The band gaps of crystals that contain arsenic

Using revPBE in VASP, we calculated the band gaps of 12 crystals that contain arsenic, and the results are collected in the table below. The crystal structures had already been relaxed with PBEsol before these calculations were made. The mean atomic mass is given by the formula of each crystal, not by the calculations.

| crystal | structure | band gap (eV) | mean atomic mass (u) |
|---|---|---|---|
| LiCr4AsO8 | I-4m2 | 0.9 | 29.8 |
| Al2AsP | P-4m2 | 1.3 | 40.0 |
| Al2AsP | F-43m | 1.5 | 40.0 |
| KFe2As2 | I4/mmm | 0.0 | 60.1 |
| Ga3As2P | Imm2 | 1.0 | 65.0 |
| AlGa2As3 | P3m1 | 0.8 | 65.2 |
| GaAs | zinc blende | 0.5 | 72.3 |
| Nb2AsP | Imm2 | 0.0 | 72.9 |
| AlIn2As3 | P3m1 | 0.4 | 80.2 |
| In2AsP | Pm | 0.2 | 83.9 |
| Li2AuAsTe4 | P-42m | 0.0 | 99.5 |
| TaWMo2As6 | Cm | 0.0 | 100.6 |

On the whole, crystals with a higher mean atomic mass have a smaller band gap, though the rule is not strict. One pair that breaks the pattern is AlIn2As3 and KFe2As2. Although AlIn2As3 has a higher mean atomic mass (80.2 u, compared with 60.1 u for KFe2As2), its band gap is larger (0.4 eV, compared with 0.0 eV). The 4 crystals that contain aluminium have a mean band gap of 1.0 eV, against 0.3 eV for the rest.